## Crystals of three elements: densities of states near the Fermi level from calculation

For 9 crystals of three elements, the densities of states near the Fermi level were computed with PBE in ABINIT, and the results appear in the table. The atomic positions and cells came from an earlier relaxation with LDA. The average atomic mass came from the formula alone, not from the calculations.

| crystal | structure | mean atomic mass (u) | DOS within 0.2 eV of the Fermi level (states/eV per atom) |
|---|---|---|---|
| WMo3N4 | P-3m1 | 66 | 0.43 |
| Zn2CuO3 | P3m1 | 40 | 0.48 |
| ZrHfC2 | P4/mmm | 73 | 0.14 |
| TiTaSi2 | Cmmm | 71 | 0.50 |
| Zn2SeS | P4/mmm | 60 | 0.20 |
| SnPbSb2 | P-6m2 | 142 | 0.25 |
| Ti2Nb3N5 | P-6m2 | 44 | 0.48 |
| Al3SbN4 | P-43m | 32 | 0.34 |
| Ru3WN4 | P-3m1 | 68 | 0.99 |

Among these crystals, Ru3WN4 had the highest density of states near the Fermi level, at 0.99 states/eV per atom, and ZrHfC2 the lowest, at 0.14 states/eV per atom. Across these crystals, the density of states near the Fermi level and the mean atomic mass appeared to vary independently.